Crystals of three elements compared by net spin moment per atom and density

The table lists the net spin moment per atom and density of 6 crystals of three elements. All values were calculated with AM05 in SIESTA 5.4.2.

\begin{tabular}{lrrr}
\hline
crystal & structure & net moment per atom (μB) & density (g/cm³) \\
\hline
Fe4Co3Pt & P4/mmm & 2.047 & 10.68 \\
Fe4Co3Pd & P4/mmm & 2.054 & 9.13 \\
MnPbO4 & Cmmm & 0.498 & 7.61 \\
VSnO4 & Cmmm & 0.167 & 5.80 \\
BeNiO2 & P3m1 & 0.500 & 4.92 \\
TiBO3 & R-3c & 0.200 & 3.84 \\
\hline
\end{tabular}

In most cases, a larger net spin moment per atom goes with a higher density. An exception is Fe4Co3Pd. Its net spin moment per atom of 2.054 μB is larger than the 2.047 μB of Fe4Co3Pt. Its density of 9.13 g/cm³ is lower than the 10.68 g/cm³ of Fe4Co3Pt. The density ranges from 3.84 g/cm³ for TiBO3 to 10.68 g/cm³ for Fe4Co3Pt.